Computed density of states near the Fermi level and substitution energy of point defects in crystals that contain sulfur

Below are the density of states near the Fermi level and substitution energy of 6 point defects in crystals that contain sulfur. None of these numbers are measured. They come from LDA calculations done in VASP 6.6.1.

| crystal | crystal structure | defect | DOS within 0.4 eV of the Fermi level (states/eV per atom) | substitution energy (eV) |
|---|---|---|---|---|
| ZrS | P4/nmm | Se-doped, cell of 32 atoms | 0.58 | 0.899 |
| CuS2 | Pa-3 | Br-doped, cell of 24 atoms | 0.47 | 0.669 |
| Ti2SeS | Pmm2 | Br-doped, +1.2% biaxial strain in the (010) plane, cell of 32 atoms | 0.37 | 1.907 |
| CdCoSb2S2 | Pm | Se-doped, cell of 24 atoms | 0.36 | 0.383 |
| CuC2S2N2 | – | Li-doped, sheet, cell of 35 atoms | 0.30 | -1.593 |
| Hg2TeS | R3m | Au-doped, cell of 28 atoms | 0.16 | 0.646 |

At the top end of the substitution energy column sits Br-doped Ti2SeS with 1.907 eV. At the bottom end sits Li-doped CuC2S2N2 with -1.593 eV. Crystals with a higher substitution energy tend to have a higher density of states near the Fermi level as well, though this is a tendency rather than a strict rule. Br-doped Ti2SeS goes against this. Its substitution energy is higher than that of Se-doped ZrS (1.907 eV against 0.899 eV), yet its density of states near the Fermi level is lower (0.37 states/eV per atom against 0.58 states/eV per atom). The defects are neutral, and their energies are for atoms exchanged with the pure elements.